Crystals that contain aluminium: density, formation energy and mean nearest-neighbour distance

The table lists the density, formation energy and mean nearest-neighbour distance of 17 crystals that contain aluminium, calculated with PBE in CP2K.

| crystal | structure | density (g/cm³) | formation energy (eV/atom) | mean nearest-neighbour distance (Å) |
|---|---|---|---|---|
| AlRuBi2O6 | R3 | 8.8 | -1.321 | 2.050 |
| Al5GaN6 | Cm | 3.7 | -1.282 | 1.906 |
| MgAlCuAs2 | Pmmm | 3.9 | 0.035 | 2.584 |
| ZnAl2PbO6 | P-6m2 | 5.9 | -1.401 | 2.033 |
| AlGa2N3 | Cm | 5.0 | -0.808 | 1.935 |
| TaAlFe2 | Heusler | 10.3 | -0.406 | 2.556 |
| Al2In5As6P | Imm2 | 4.8 | -0.307 | 2.600 |
| AlGa4As5 | I-4m2 | 4.7 | -0.392 | 2.494 |
| YScAl2O6 | R32 | 4.7 | -3.231 | 1.948 |
| AlGa3AsN3 | Cm | 5.2 | -0.364 | 2.037 |
| Al2Ni3P | R-3m | 5.9 | -0.481 | 2.367 |
| Al3NiCu | P3m1 | 4.7 | -0.416 | 2.448 |
| NbAl | WC type | 5.7 | -0.176 | 2.882 |
| AlCuS2 | I-42d | 3.4 | -0.867 | 2.292 |
| Al2GaIn4As7 | C2 | 4.9 | -0.321 | 2.555 |
| Al3CoCu | I4mm | 5.1 | -0.274 | 2.519 |
| YAlSe3 | R-3c | 5.0 | -1.166 | 2.603 |

Among these crystals, the mean nearest-neighbour distance is largest for NbAl (2.882 Å) and smallest for Al5GaN6 (1.906 Å). As a tendency, the mean nearest-neighbour distance increases with the formation energy, so crystals with a higher formation energy mostly show a larger mean nearest-neighbour distance. AlGa3AsN3 goes against this tendency: its formation energy is higher than that of YAlSe3 (-0.364 eV/atom against -1.166 eV/atom), yet its mean nearest-neighbour distance is smaller (2.037 Å against 2.603 Å). These calculations do not show whether all of these crystals can be made, and some of them exist only on paper.